Maximum shift of a host atom, defect formation energy and density of states near the Fermi level of point defects in crystals that contain hafnium

Below are 9 point defects in crystals that contain hafnium with their maximum shift of a host atom, defect formation energy and density of states near the Fermi level. The values come from calculations with r2SCAN, run in the unnamed plane-wave code.

```
crystal   crystal structure                                             defect  max. shift of a host atom (Å)  defect formation energy (eV)  DOS within 0.4 eV of the Fermi level (states/eV per atom)
HfWCN                  P3m1                  C-on-N antisite, cell of 36 atoms                           0.01                           1.9                                                        0.4
Hf3NbC4                R-3m  Nb-on-Hf antisite (site 1 of 2), cell of 32 atoms                           0.03                           0.9                                                        0.2
Hf4N3                I4/mmm          N vacancy (site 2 of 2), cell of 34 atoms                           0.03                           0.1                                                        0.5
HfRe2              P6_3/mmc  Hf-on-Re antisite (site 2 of 2), cell of 36 atoms                           0.07                           2.0                                                        0.7
HfZn2           cubic Laves                Hf-on-Zn antisite, cell of 24 atoms                           0.10                           1.6                                                        0.8
HfTi2CN2               Imm2                        C vacancy, cell of 29 atoms                           0.14                           1.8                                                        0.4
ScHf6N8               Fm-3m                       Hf vacancy, cell of 29 atoms                           0.15                           5.1                                                        0.1
HfTi7Si8                 Pm         Si vacancy (site 8 of 8), cell of 31 atoms                           0.16                           2.7                                                        0.5
Hf3ZnN                 Cmcm                  Zn interstitial, cell of 31 atoms                           0.56                           3.1                                                        0.5
```

- The largest value of the maximum shift of a host atom is 0.56 Å, for the Zn interstitial in Hf3ZnN. The smallest is 0.01 Å, for the C-on-N antisite in HfWCN.
- The defect formation energy and the maximum shift of a host atom tend to rise together. A higher defect formation energy mostly goes with a larger maximum shift of a host atom.
- One exception is the C-on-N antisite in HfWCN. It has a higher defect formation energy than the Hf-on-Zn antisite in HfZn2 (1.9 eV against 1.6 eV), but a smaller maximum shift of a host atom (0.01 Å against 0.10 Å).
- The trend likewise fails for the Hf-on-Re antisite in HfRe2 and the C vacancy in HfTi2CN2. With 2.0 eV, the Hf-on-Re antisite in HfRe2 has a higher defect formation energy than the C vacancy in HfTi2CN2 at 1.8 eV. But the Hf-on-Re antisite in HfRe2 has a smaller maximum shift of a host atom: 0.07 Å against 0.14 Å.

The defects carry no charge. Their energies refer to the pure elements as the source and sink of atoms.